**Table of maximum gap near the Fermi level and maximum shift of a host atom for point defects in crystals that contain nitrogen**

The following values of maximum gap near the Fermi level and maximum shift of a host atom for 10 point defects in crystals that contain nitrogen are calculated, not measured. The calculations used PBE as implemented in VASP.

```
crystal,crystal structure,defect,max. gap near the Fermi level (eV),max. shift of a host atom (Å)
Y2ScInN4,R-3m,"Sc-on-Y antisite, cell of 32 atoms",0.85,0.069
Si4GeSnN8,Pm,"Si vacancy (site 3 of 4), cell of 27 atoms",0.46,1.641
Al5BN6,R3,"N vacancy (site 4 of 4), cell of 47 atoms",2.67,0.106
Si3Ge3N8,Imm2,"H interstitial, cell of 29 atoms",1.91,0.152
InAlN2,P3m1,"Al-on-In antisite (site 2 of 4), cell of 48 atoms",0.52,0.272
Al2GaN3,Cm,"Al-on-Ga antisite (site 1 of 2), cell of 36 atoms",3.26,0.062
Ge3N4,I-43d,"Cu interstitial, cell of 29 atoms",1.76,0.367
ScAl3N4,Pmm2,"N vacancy (next to 3 Al and 1 Sc), cell of 31 atoms",1.45,0.105
Y2Sc3N5,C2/m,"Sc vacancy (site 2 of 2), cell of 29 atoms",0.61,0.256
AlGaB4N6,P3m1,"Al-on-Ga antisite, cell of 48 atoms",3.37,0.057
```

Of the crystals listed, the Si vacancy in Si4GeSnN8 has the largest maximum shift of a host atom (1.641 Å) and the Al-on-Ga antisite in AlGaB4N6 the smallest (0.057 Å). Crystals with a larger maximum shift of a host atom generally have a smaller maximum gap near the Fermi level, though not without exception. The H interstitial in Si3Ge3N8 and the Sc-on-Y antisite in Y2ScInN4 run against this trend. The maximum shift of a host atom of the H interstitial in Si3Ge3N8 is larger (0.152 Å versus 0.069 Å), while its maximum gap near the Fermi level is larger (1.91 eV versus 0.85 eV).